**Data brief: work function and density of states near the Fermi level of films with (010) faces**

The table lists the work function and density of states near the Fermi level of 9 films with (010) faces, calculated with PBE in Quantum ESPRESSO.

| crystal | crystal structure | film | work function (eV) | DOS within 0.2 eV of the Fermi level (states/eV per atom) |
|---|---|---|---|---|
| Cu2PdPt(010) | C2/m | 8.2 Å | 4.79 | 0.8 |
| TaNbW2(010) | – | 9 Å, Nb at the surface | 4.64 | 0.8 |
| MnNiP(010) | Pnma | 6.9 Å | 4.60 | 0.8 |
| TaMo4(010) | Fmmm | 9.1 Å | 4.57 | 0.9 |
| NbW(010) | Cmmm | 15.9 Å | 4.56 | 0.8 |
| ZnGa4PtSi4(010) | – | 12 Å, Si at the surface | 4.51 | 0.4 |
| W3MoSi8(010) | Cmmm | 7.9 Å | 4.47 | 0.6 |
| Bi3Sb(010) | Cm | 4.5 Å | 4.25 | 0.3 |
| HfWO4(010) | – | 10 Å, O at the surface | 3.35 | 0.7 |

The density of states near the Fermi level mostly rose with the work function across the table. Against this, Cu2PdPt(010) had a larger work function than TaMo4(010) (4.79 eV and 4.57 eV), while its density of states near the Fermi level was lower (0.8 states/eV per atom and 0.9 states/eV per atom). With an almost equal work function, at 4.56 eV and 4.51 eV, NbW(010) and ZnGa4PtSi4(010) still differed in the density of states near the Fermi level, at 0.8 states/eV per atom and 0.4 states/eV per atom. Of all entries, Cu2PdPt(010) gave the largest work function (4.79 eV) and HfWO4(010) the smallest (3.35 eV).